**Crystals of three elements: mean nearest-neighbour distance, formation energy and density**

Ran 7 crystals of three elements in UPET with PET-OMat-S. The table lists the resulting mean nearest-neighbour distance, formation energy and density. Not computed: mean atomic mass. It is fixed by the formula.

```
crystal            mean nearest-neighbour distance (Å)  formation energy (eV/atom)  mean atomic mass (u)  density (g/cm³)
HfW5N6 (P-31m)                                  2.2047                       -0.48                    98           15.618
Au7SiGe (P3m1)                                  2.7181                        0.08                   164           15.211
LuNi2Ge2 (I4/mmm)                               2.4925                       -0.64                    88            9.242
AlGaAu (R-3m)                                   2.6212                       -0.34                    98            8.530
GaIn5N6 (P3m1)                                  2.1263                       -0.02                    61            6.548
In2SbP (P3m1)                                   2.6649                       -0.11                    96            5.057
Mn2HgS3 (Imm2)                                  2.4522                       -0.41                    68            4.752
```

Sorting by density roughly sorts by mean atomic mass too. A higher density mostly goes with a higher mean atomic mass. Compare HfW5N6 and Au7SiGe. HfW5N6 has the higher density, 15.618 g/cm³ against 15.211 g/cm³. But its mean atomic mass is lower, 98 u against 164 u. To get density, divide the mean atomic mass (u) by the volume per atom (Å³). Then multiply by 1.6605. The result is in g/cm³.